For 6 crystals that contain magnesium, Young's modulus, elastic constant C13, elastic constant C11 and elastic constant C12 were computed at the r2SCAN+D4 level using the unnamed plane-wave code and are summarized in the table.

| crystal | structure | Young's modulus (GPa) | C13 (GPa) | C11 (GPa) | C12 (GPa) |
|---|---|---|---|---|---|
| CaMg2Bi2 | P-3m1 | 65.66 | 20.26 | 78.38 | 26 |
| CaMg2Sb2 | P-3m1 | 74.19 | 22.30 | 88.88 | 30 |
| CaMg2As2 | P-3m1 | 100.07 | 26.79 | 115.28 | 36 |
| Mg3Zn2CdSe6 | P31m | 52.42 | 37.35 | 84.05 | 46 |
| MgHg3S4 | P3m1 | 42.34 | 44.97 | 81.47 | 53 |
| CaMg2N2 | P-3m1 | 201.52 | 56.49 | 235.79 | 66 |

Ordering the crystals by elastic constant C13 gives exactly the same sequence as ordering them by elastic constant C12.